Listed are 15 films with (001) faces with their maximum atomic spin moment and density of states near the Fermi level, as calculated with r2SCAN in the unnamed code.

```
crystal             crystal structure                     film  max. spin moment of an atom (μB)  DOS within 0.2 eV of the Fermi level (states/eV per atom)
Sr2FeO3(001)                     Immm                   12.4 Å                             3.455                                                      0.117
Al3Fe4(001)                    I4/mmm                    9.8 Å                             2.615                                                      0.299
Ga3CoPt2(001)                       –   8 Å, Co at the surface                             1.712                                                      0.334
Sr2VO4(001)                    I4/mmm                    6.3 Å                             0.772                                                      0.371
AlFe4Si2(001)                       –  10 Å, Si at the surface                             2.557                                                      0.504
CrFe2MoSi4(001)                     –   9 Å, Cr at the surface                             3.071                                                      0.511
TaFe2MoSi4(001)                     –   9 Å, Ta at the surface                             2.218                                                      0.570
FeNi(001)                        Pmma                   17.2 Å                             3.150                                                      0.570
Ti2Ag3(001)                         –  10 Å, Ti at the surface                             1.507                                                      0.589
AlIn2Fe4(001)                       –  10 Å, In at the surface                             2.705                                                      0.620
Ta2NbV2Si2Ge2(001)                  –   13 Å, V at the surface                             1.684                                                      0.737
Fe(001)                           fcc                    8.5 Å                             2.976                                                      0.805
Co3Ni2Pt(001)                I4_1/amd                    5.3 Å                             2.179                                                      0.874
ZrTiCu(001)                         –  11 Å, Ti at the surface                             1.111                                                      0.897
FeCo4Ni4(001)                  I4/mmm                    5.2 Å                             3.290                                                      0.997
```

No clear link between the maximum atomic spin moment and the density of states near the Fermi level appears here. The 9 crystals that contain iron have a mean maximum atomic spin moment of 2.893 μB, the others one of 1.494 μB.